**Comparing crystals that contain selenium by formation energy and mean nearest-neighbour distance**

This page gives calculated formation energy and mean nearest-neighbour distance for 9 crystals that contain selenium. The calculations were done in SevenNet at the SevenNet-l3i5 level.

```
crystal	structure	formation energy (eV/atom)	mean nearest-neighbour distance (Å)
Ca4Te3Se	Pm-3m	-1.715	3.15
ZrHf3Se8	P-42m	-1.065	2.69
Na2OsSe4	P-62m	-0.394	2.64
Mg2Sn2SeS3	Cm	-0.830	2.62
SnSeS	P4/mbm	-0.202	2.53
BeCdTeSe	Amm2	-0.234	2.52
WSe3	ReO3 type	0.431	2.48
Si2GeSnSe8	Imm2	-0.104	2.46
Cd3SeC	Pmmm	0.416	2.44
```

WSe3 comes out with the highest formation energy, at 0.431 eV/atom, while Ca4Te3Se has the lowest formation energy, at −1.715 eV/atom. There is a rough trend that the mean nearest-neighbour distance is smaller where the formation energy is higher. Na2OsSe4 and Mg2Sn2SeS3 do not follow this. The formation energy of Na2OsSe4 is higher (−0.394 eV/atom versus −0.830 eV/atom), but its mean nearest-neighbour distance of 2.64 Å is larger than the 2.62 Å of Mg2Sn2SeS3.